The 14 crystals of space group I-42d in the table were treated with mBEEF in VASP, and their band gap, lattice parameter c and mean nearest-neighbour distance are given as calculated. The column of mean atomic mass is fixed by the composition and does not depend on the calculations.

<table>
<tr><th>crystal</th><th>band gap (eV)</th><th>c (Å)</th><th>mean atomic mass (u)</th><th>mean nearest-neighbour distance (Å)</th></tr>
<tr><td>SiSnAs2</td><td>0.00</td><td>8.55</td><td>74</td><td>2.492</td></tr>
<tr><td>SiPbAs2</td><td>0.00</td><td>8.71</td><td>96</td><td>2.513</td></tr>
<tr><td>CdSiSb2</td><td>0.55</td><td>12.06</td><td>96</td><td>2.645</td></tr>
<tr><td>ZnSiAs2</td><td>1.64</td><td>10.90</td><td>61</td><td>2.385</td></tr>
<tr><td>AgGaS2</td><td>1.65</td><td>10.59</td><td>60</td><td>2.362</td></tr>
<tr><td>GaAlAs2</td><td>1.75</td><td>11.33</td><td>62</td><td>2.458</td></tr>
<tr><td>MgSiAs2</td><td>1.82</td><td>10.76</td><td>51</td><td>2.419</td></tr>
<tr><td>ZnSiP2</td><td>1.87</td><td>10.47</td><td>39</td><td>2.276</td></tr>
<tr><td>GaAlP2</td><td>2.15</td><td>10.89</td><td>40</td><td>2.366</td></tr>
<tr><td>CdZnS2</td><td>2.28</td><td>11.25</td><td>60</td><td>2.405</td></tr>
<tr><td>AlCuS2</td><td>2.53</td><td>10.42</td><td>39</td><td>2.274</td></tr>
<tr><td>MgZnS2</td><td>3.69</td><td>11.01</td><td>38</td><td>2.385</td></tr>
<tr><td>LiGaS2</td><td>3.87</td><td>10.28</td><td>35</td><td>2.314</td></tr>
<tr><td>ZnBeS2</td><td>3.95</td><td>10.12</td><td>35</td><td>2.176</td></tr>
</table>

The band gap broadly decreases as the mean atomic mass increases across the table. The trend does not hold for CdZnS2 relative to ZnSiP2. The mean atomic mass is higher for CdZnS2 (60 u) than for ZnSiP2 (39 u), while the band gap is larger for CdZnS2 (2.28 eV) than for ZnSiP2 (1.87 eV). The 6 crystals that contain sulfur have a mean band gap of 3.00 eV, the others one of 1.22 eV.